Calculated entropy at 298 K, elastic constant C11 and volume per atom of 10 crystals of two elements. Method PBEsol, program Quantum ESPRESSO.

```
crystal     structure  entropy at 298 K (J/(K·mol of atoms))  C11 (GPa)  volume per atom (Å³)
LiCl        rock salt                                   28.8         63                 16.23
Ca2Si    antifluorite                                   31.8         85                 29.70
MgAg        CsCl type                                   37.8         91                 17.68
LiGa3      Cu3Au type                                   37.2         95                 15.80
AlF3             R-3c                                   17.4        104                 11.19
Al2Pd    antifluorite                                   28.7        161                 17.00
IrSn2        fluorite                                   40.3        185                 21.24
Nb3Sb           Pm-3n                                   31.7        336                 17.95
MoC           WC type                                   13.1        657                 10.14
SiO2             Pa-3                                    8.6        657                  7.36
```

Of all entries, Ca2Si has the largest volume per atom and SiO2 the smallest volume per atom, with 29.70 Å³ and 7.36 Å³. Volume per atom and entropy at 298 K tend to rise together in this table. Against the trend, Ca2Si has a larger volume per atom than MgAg, 29.70 Å³ against 17.68 Å³, while its entropy at 298 K of 31.8 J/(K·mol of atoms) is lower than the 37.8 J/(K·mol of atoms) of MgAg. The same holds for Al2Pd against LiGa3, where the volume per atom is larger for Al2Pd (17.00 Å³ against 15.80 Å³) while the entropy at 298 K is lower (28.7 J/(K·mol of atoms) against 37.2 J/(K·mol of atoms)).